The table below lists the minimum optical phonon frequency and mean nearest-neighbour distance of 17 crystals that contain strontium, all calculated with rigid-ion Morse in LAMMPS.

| crystal | structure | min. optical phonon at Γ (cm⁻¹) | mean nearest-neighbour distance (Å) |
|---|---|---|---|
| BaSrO2 | R-3m | 105.15 | 2.63 |
| SrCaO2 | P-3m1 | 83.56 | 2.48 |
| Sr6SnO8 | Fm-3m | 77.52 | 2.32 |
| BaSrZr2O6 | Fm-3m | -67.96 | 2.26 |
| Sr2ZrSnO6 | Fm-3m | -118.98 | 2.21 |
| SrSnO3 | I4/mcm | -25.26 | 2.17 |
| SrSc2ZrO6 | P4/mmm | -219.45 | 2.16 |
| BaSrTi2O6 | Fm-3m | 131.54 | 2.15 |
| SrMgO2 | Cmcm | -56.96 | 2.13 |
| SrZn2O3 | Immm | 99.02 | 2.10 |
| Sr2TiGeO6 | Fm-3m | 149.19 | 2.08 |
| SrTiO3 | P6_3/mmc | 37.24 | 2.08 |
| SrMgTi2O6 | I-42m | -103.66 | 2.05 |
| SrCaGe2O6 | P4/mmm | 144.47 | 2.04 |
| SrZrAl2O6 | P4/mmm | -139.52 | 1.99 |
| SrZrAl2O6 | I-42m | -217.90 | 1.99 |
| SrTiAl2O6 | Imm2 | 122.86 | 1.91 |

The minimum optical phonon frequency ranges from -219.45 cm⁻¹ for SrSc2ZrO6 to 149.19 cm⁻¹ for Sr2TiGeO6. The minimum optical phonon frequency does not follow the mean nearest-neighbour distance in any recognisable way here.

A negative entry in this table should not be read as a frequency below zero. By convention it marks an imaginary frequency, and an imaginary frequency tells us that the structure is not stable in this form.